### Crystals of space group P2_13 that contain oxygen: density and mean nearest-neighbour distance

The table lists the density and mean nearest-neighbour distance of 6 crystals of space group P2_13 that contain oxygen, calculated with CHGNet 0.3.0 in the chgnet package. The mean atomic mass is taken from the formula, not from any calculation.

| crystal | density (g/cm³) | mean atomic mass (u) | mean nearest-neighbour distance (Å) |
|---|---|---|---|
| SiO2 | 2.1 | 20 | 1.6191 |
| GeO2 | 3.5 | 35 | 1.7498 |
| SnO2 | 4.0 | 50 | 1.9540 |
| HfSO | 8.1 | 76 | 2.2518 |
| ZrSO | 4.8 | 46 | 2.2702 |
| SnSO | 5.7 | 56 | 2.3259 |

Density and mean nearest-neighbour distance tend to rise together: a higher density mostly means a larger mean nearest-neighbour distance. Against this, HfSO has a higher density than ZrSO (8.1 g/cm³ against 4.8 g/cm³) but a smaller mean nearest-neighbour distance (2.2518 Å against 2.2702 Å). SnSO has the largest mean nearest-neighbour distance in the table (2.3259 Å), SiO2 the smallest mean nearest-neighbour distance (1.6191 Å). The mean nearest-neighbour distance rises at every step down the group: SiO2 1.6191 Å, GeO2 1.7498 Å, SnO2 1.9540 Å.